## Computed Debye temperature, Poisson's ratio and minimum optical phonon frequency of crystals of space group P-6m2

The values of Debye temperature, Poisson's ratio and minimum optical phonon frequency below were calculated, not measured. They cover 6 crystals of space group P-6m2 and were obtained with LDA in SIESTA 5.4.2.

| crystal | elastic Debye temperature (K) | Poisson's ratio | min. optical phonon at Γ (cm⁻¹) |
|---|---|---|---|
| TiWSi2 | 449 | 0.2951 | 162 |
| HfWN2 | 571 | 0.2374 | 136 |
| TaCo6W | 509 | 0.2906 | 117 |
| Sc3Hf | 307 | 0.2737 | 75 |
| Sn2SbI | 176 | 0.3024 | 56 |
| MgZnSe2 | 241 | 0.3650 | −78 |

Crystals with a higher Poisson's ratio mostly have a lower Debye temperature. One exception involves TiWSi2 and Sc3Hf. Of the two, TiWSi2 has the higher Poisson's ratio, 0.2951 to 0.2737. Its Debye temperature, at 449 K, is higher than the 307 K of Sc3Hf. The mean Debye temperature is 510 K among the 3 crystals that contain tungsten. It is 241 K among the others. The table lists imaginary phonon frequencies as negative numbers. Any such value means this form of the structure is not stable.